### Mean nearest-neighbour distance and surface energy calculated for films that contain germanium

The following table gives mean nearest-neighbour distance and surface energy for 11 films that contain germanium. The values were obtained with PET-OMat-S, as implemented in UPET.

| crystal | crystal structure | film | mean nearest-neighbour distance (Å) | surface energy (J/m²) |
|---|---|---|---|---|
| WGe2(001) | I4/mmm | 16.6 Å | 2.6894 | 1.3 |
| Mg2Ge(311) | antifluorite | 9.6 Å | 2.6557 | 1.0 |
| ZrSiGe(010) | Fdd2 | 11.4 Å | 2.6495 | 1.4 |
| TiPdGe(10-10) | P-62m | 3.8 Å | 2.5720 | 1.5 |
| LaCu2Ge2(100) | I4/mmm | 8.5 Å | 2.5700 | 1.2 |
| Pt2SiGe(010) | Pmc2_1 | 18.0 Å | 2.4314 | 1.5 |
| NiGe(010) | Pnma | 5.1 Å | 2.3407 | 1.3 |
| CoCuGe2(100) | Pmn2_1 | 5.2 Å | 2.3404 | 1.3 |
| Be2GaCo4Ge(11-20) | R-3m | 5.8 Å | 2.3232 | 1.9 |
| Ni2SiGe(010) | Pmc2_1 | 5.8 Å | 2.2815 | 1.8 |
| Si2GeN4(010) | P2_1/m | 4.4 Å | 1.7055 | 2.5 |

In general, the mean nearest-neighbour distance is smaller where the surface energy is higher. TiPdGe(10-10) does not follow this tendency: its surface energy is higher than that of CoCuGe2(100) (1.5 J/m² compared with 1.3 J/m²), yet its mean nearest-neighbour distance is larger (2.5720 Å compared with 2.3404 Å).

Of the crystals listed, Si2GeN4(010) has the highest surface energy (2.5 J/m²) and Mg2Ge(311) the lowest (1.0 J/m²). The mean surface energy is 1.8 J/m² for the 4 crystals that contain silicon and 1.4 J/m² for all others.